Calculated substitution energy and maximum gap near the Fermi level of point defects in crystals that contain copper

Calculations with PBE in VASP 6.6.1 give the substitution energy and maximum gap near the Fermi level for each of the 15 point defects in crystals that contain copper in the table.

```
crystal       crystal structure                                                               defect  substitution energy (eV)  max. gap near the Fermi level (eV)
LaCuSO                   P4/nmm                                           Te-doped, cell of 32 atoms                      0.85                                 1.6
SrCu2O2                I4_1/amd                                           Lu-doped, cell of 30 atoms                      0.45                                 1.6
Ba2NaCu2AgO4                P-1                                           Pd-doped, cell of 30 atoms                      0.97                                 1.4
Na3CuO2                    R-3c                                           Pt-doped, cell of 24 atoms                      0.89                                 1.2
CuI                    wurtzite                                           Se-doped, cell of 36 atoms                      0.21                                 1.2
NaTiCu3Se4                P-43m                                           Cd-doped, cell of 36 atoms                      2.29                                 0.7
ScGaCu2O4                 P-3m1                                           Sn-doped, cell of 32 atoms                      6.52                                 0.6
Ti2GaCuO6                    R3                                           Sn-doped, cell of 40 atoms                      1.66                                 0.5
Cu3TeS3Cl                   R3m  O-doped, +0.8% biaxial strain in the (0001) plane, cell of 32 atoms                      0.56                                 0.5
AlGaCu2O4                 P-3m1                                           Hg-doped, cell of 32 atoms                      1.90                                 0.5
AlGaCu2S4                   I-4                                           Ge-doped, cell of 32 atoms                      2.68                                 0.4
InCuO2                     R-3m                                           Ti-doped, cell of 28 atoms                     -3.04                                 0.4
Cu2ZnSnS4                   I-4                                           Ga-doped, cell of 32 atoms                     -0.66                                 0.4
CdCu2GeS4                Pmn2_1                                           Cl-doped, cell of 32 atoms                      0.52                                 0.3
Cu2O                      Pn-3m                                           Pd-doped, cell of 48 atoms                      0.48                                 0.2
```

In this table, the maximum gap near the Fermi level and the substitution energy show no clear relation to each other. Among the crystals, 4 contain gallium. Their mean substitution energy is 3.19 eV, while the other crystals have a mean of 0.32 eV. The substitution energy ranges from -3.04 eV for Ti-doped InCuO2 to 6.52 eV for Sn-doped ScGaCu2O4.

All defects are taken as neutral. Their energies refer to atoms exchanged with the pure elements.